# Crystals of space group P3m1 that contain sulfur: lattice parameter a and density

Each row gives one of 9 crystals of space group P3m1 that contain sulfur, with the lattice parameter a and density calculated with vdW-DF-C09 in SIESTA 5.4.2.

<table>
<tr><th>crystal</th><th>a (Å)</th><th>density (g/cm³)</th></tr>
<tr><td>CaZnCdS3</td><td>4.0959</td><td>3.501</td></tr>
<tr><td>MgZnSeS</td><td>3.9914</td><td>3.688</td></tr>
<tr><td>GaIn2S4</td><td>3.9294</td><td>4.205</td></tr>
<tr><td>Ge2SeS3</td><td>3.4888</td><td>4.369</td></tr>
<tr><td>GaGe2SbS5</td><td>3.7722</td><td>4.468</td></tr>
<tr><td>Ge2TeS3</td><td>3.4741</td><td>4.746</td></tr>
<tr><td>Hf3SnSe5S3</td><td>3.7148</td><td>6.624</td></tr>
<tr><td>W2SeS3</td><td>3.2053</td><td>8.409</td></tr>
<tr><td>W2TeS3</td><td>3.2484</td><td>8.584</td></tr>
</table>

CaZnCdS3 has the largest lattice parameter a in the table (4.0959 Å). The smallest belongs to W2SeS3 (3.2053 Å). The density mostly falls as the lattice parameter a rises across the table. Compared with Ge2SeS3, GaGe2SbS5 has the larger lattice parameter a (3.7722 Å against 3.4888 Å) and still the higher density (4.468 g/cm³ against 4.369 g/cm³).